The numbers in this table are calculated, not measured: minimum direct gaps for 14 crystals that contain oxygen, from rSCAN runs in VASP 6.6.1. All geometries had been relaxed with r2SCAN before this step. For the mean atomic mass, the formula is all we need, so it isn't a result of the calculations.

```
crystal     structure  mean atomic mass (u)  minimum direct gap (eV)
Al2SiO5          Pnma                    20                    6.102
HfGeO4         P6_3mc                    53                    5.152
SiGeO4         C222_1                    27                    5.079
ZnCdSi4O10       Amm2                    28                    3.955
LaTaSiGeO8      I-4m2                    46                    3.802
BSbO4             I-4                    33                    3.678
ZrTi2GeO8          Cm                    32                    3.267
GeSnO4             C2                    43                    3.136
WSnO5            I4mm                    55                    2.864
Ba2SrTi3O9       Amm2                    43                    2.720
HfTi2Pb3O9       Cmmm                    69                    2.480
Ba2NbInO6      P4/mmm                    58                    1.768
Ba2TaBiO6        Amm2                    76                    1.188
ZrSO           P4/nmm                    46                    1.172
```

Roughly speaking, minimum direct gap runs against mean atomic mass: a higher mean atomic mass mostly goes with a smaller minimum direct gap. Not every pair follows it. For HfGeO4 the mean atomic mass is 53 u and for ZrTi2GeO8 it is 32 u, but the minimum direct gap of HfGeO4 (5.152 eV) is larger than that of ZrTi2GeO8 (3.267 eV). The minimum direct gap runs from 1.172 eV for ZrSO up to 6.102 eV for Al2SiO5.